### Calculated formation energy, density and volume per atom of crystals that contain tantalum

Using SIESTA 5.4.2 with PBE, we obtained the formation energy, density and volume per atom of 19 crystals that contain tantalum, listed below. We list the mean atomic mass for reference. It follows from the formula.

```
crystal        structure  formation energy (eV/atom)  density (g/cm³)  volume per atom (Å³)  mean atomic mass (u)
Ta12AlAgPt2         P2/m                     −0.1844           15.867                  17.6                168.53
TaMo              P4/nmm                     −0.1316           13.562                  17.0                138.45
TiTa2              P-3m1                      0.0382           12.665                  17.9                136.59
TaWC                 R3m                     −0.2667           15.700                  13.3                125.60
TaAl               P-3m1                     −0.0109            9.920                  17.4                103.97
TaZn2        cubic Laves                     −0.1519           11.668                  14.8                103.90
Hf2TaC2N           P-3m1                     −1.2718           13.416                  11.9                 95.99
TaCo2Cu           P4/mmm                     −0.1198           12.080                  12.5                 90.59
Ta5NbN6               R3                     −0.9648           11.369                  13.2                 90.14
Ta2MoN3              R32                     −1.0775           12.898                  10.7                 83.31
TaNbN2             P-3m1                     −1.2931           11.576                  10.8                 75.47
Ta3Nb3CN5             Cm                     −1.1994           11.507                  10.9                 75.30
TiTaAlC              R3m                     −0.6387            7.725                  14.4                 66.95
BaSr2Ta3O9        P4/mmm                     −3.0644            8.151                  13.6                 66.63
NaTaSO2           P4/mmm                     −2.1017            5.714                  15.6                 53.60
SrLi2TaNbS7         Cmmm                     −1.2163            4.022                  20.6                 49.98
Y2TaNbO8             P-1                     −3.1862            5.999                  13.4                 48.30
TaAlO4              P2/c                     −2.9243            7.282                  10.3                 45.32
Ti5TaC6             C2/m                     −0.9420            6.547                  10.4                 41.03
```

At the two ends of the density range sit Ta12AlAgPt2, with 15.867 g/cm³, and SrLi2TaNbS7, with 4.022 g/cm³. As a general tendency, the density is higher in crystals whose mean atomic mass is higher. Compare TaAl and Ta2MoN3: the mean atomic mass is higher for TaAl (103.97 u against 83.31 u), while the density of TaAl is lower (9.920 g/cm³ against 12.898 g/cm³). TaAl has heavier atoms than Ta2MoN3, yet it is less dense. The reason is the volume per atom, 17.4 Å³ for TaAl against 10.7 Å³ for Ta2MoN3. The mean density comes to 6.787 g/cm³ across the 4 crystals that contain oxygen, and to 11.368 g/cm³ across the others.